For 7 crystals of space group Pn-3m, the volume per atom and density were calculated with PBE+D3(BJ), using CP2K 2026.2, and the results are collected in the following table. The column of mean atomic mass is obtained from the formula of each crystal rather than from the calculations.

```
crystal	volume per atom (Å³)	density (g/cm³)	mean atomic mass (u)
Ag2O	18.104	7.085	77.2
In2O	22.132	6.143	81.9
Cu2O	13.021	6.083	47.7
Zn3Sb2	24.957	5.851	87.9
Zn3As2	20.323	5.654	69.2
Zn3P2	17.973	4.769	51.6
Li2O	11.596	1.426	10.0
```

The volume per atom is largest for Zn3Sb2, at 24.957 Å³, and smallest for Li2O, at 11.596 Å³. Crystals with a larger volume per atom tend, on the whole, to have a higher mean atomic mass as well.

One departure concerns Zn3As2 and Ag2O. With a volume per atom of 20.323 Å³, Zn3As2 exceeds Ag2O (18.104 Å³), while its mean atomic mass, at 69.2 u, is lower than that of Ag2O, at 77.2 u. A regular increase in the volume per atom is seen when a single element is replaced by heavier members of its group: Zn3P2 17.973 Å³, Zn3As2 20.323 Å³, Zn3Sb2 24.957 Å³.